Here you find 10 carbon vacancies in crystals that contain carbon with their density of states near the Fermi level, outward shift of the neighbours and maximum shift of a host atom, each calculated with PBEsol in VASP 6.6.1.

\begin{tabular}{lrrrrr}
\hline
crystal & crystal structure & defect & DOS within 0.4 eV of the Fermi level (states/eV per atom) & mean outward shift of neighbours (Å) & max. shift of a host atom (Å) \\
\hline
Al3InC3 & P-6m2 & C vacancy (4-fold site), cell of 27 atoms & 0.19 & 0.1 & 0.29 \\
Ti2CN & R-3m & C vacancy, cell of 27 atoms & 0.32 & 0.1 & 0.11 \\
Ti2Mo2C3 & R3m & C vacancy (site 2 of 3), cell of 27 atoms & 0.57 & 0.0 & 0.07 \\
Hf2TaC3 & Immm & C vacancy (site 2 of 2), cell of 29 atoms & 0.22 & 0.1 & 0.15 \\
Hf4CN3 & Pm-3m & C vacancy, cell of 31 atoms & 0.31 & 0.1 & 0.06 \\
SiC & Imm2 & C vacancy (site 2 of 3), cell of 29 atoms & 0.16 & -0.3 & 0.81 \\
ZrTaC2 & R-3m & C vacancy, cell of 27 atoms & 0.26 & 0.1 & 0.10 \\
ZrHf5C6 & C2/m & C vacancy (next to 4 Hf and 2 Zr), cell of 23 atoms & 0.21 & 0.1 & 0.08 \\
HfTaNbC3 & Imm2 & C vacancy (site 3 of 3), cell of 29 atoms & 0.29 & 0.1 & 0.13 \\
Ti3NbAl2C2 & P3m1 & C vacancy (next to 6 Ti), cell of 31 atoms & 0.46 & 0.1 & 0.06 \\
\hline
\end{tabular}

The density of states near the Fermi level ranges from 0.16 states/eV per atom for the C vacancy in SiC up to 0.57 states/eV per atom for the C vacancy in Ti2Mo2C3. In general, a larger maximum shift of a host atom goes with a lower density of states near the Fermi level in this table. The tendency breaks for the C vacancy in HfTaNbC3 and the C vacancy in ZrHf5C6. With 0.13 Å against 0.08 Å, the maximum shift of a host atom of the C vacancy in HfTaNbC3 is larger, yet its density of states near the Fermi level (0.29 states/eV per atom) is higher than that of the C vacancy in ZrHf5C6 (0.21 states/eV per atom). Split the table into the 3 crystals that contain titanium and the rest. The mean density of states near the Fermi level is 0.45 states/eV per atom in the first group and 0.23 states/eV per atom in the second.